## Table of mean nearest-neighbour distance, effective hole mass and minimum direct gap for crystals of space group I-4

We calculated the mean nearest-neighbour distance, effective hole mass and minimum direct gap of 7 crystals of space group I-4 with LDA. The calculations were run in VASP, and the results are collected in the table below. The mean atomic mass is not a result of the calculations. It follows directly from the chemical formula.

| crystal | mean nearest-neighbour distance (Å) | mean atomic mass (u) | hole mass (mₑ) | minimum direct gap (eV) |
|---|---|---|---|---|
| In2CdTe4 | 2.79 | 121.8 | 0.15 | 0.737 |
| Ga2CdTe4 | 2.64 | 108.9 | 0.18 | 1.106 |
| AlGaAg2Te4 | 2.64 | 102.9 | 0.15 | 0.659 |
| AlInCu2Te4 | 2.57 | 97.4 | 0.14 | 0.581 |
| Al2CdTe4 | 2.64 | 96.7 | 0.27 | 1.700 |
| ZnAlGaSe4 | 2.40 | 68.3 | 0.32 | 1.876 |
| Ga5As4P | 2.39 | 67.9 | 0.11 | 0.783 |

The largest minimum direct gap in the table belongs to ZnAlGaSe4 (1.876 eV). The smallest minimum direct gap belongs to AlInCu2Te4 (0.581 eV). Broadly, the minimum direct gap follows the effective hole mass: a larger effective hole mass mostly goes with a larger minimum direct gap. One exception is AlGaAg2Te4. Its effective hole mass is larger than that of Ga5As4P (0.15 mₑ against 0.11 mₑ), yet its minimum direct gap is smaller (0.659 eV against 0.783 eV). A simple case is the series Al2CdTe4 1.700 eV, Ga2CdTe4 1.106 eV, In2CdTe4 0.737 eV: one element steps down its group, and with every step the minimum direct gap falls.

Calculations of this kind do not show whether all of these crystals can be made. Some of them exist only on paper.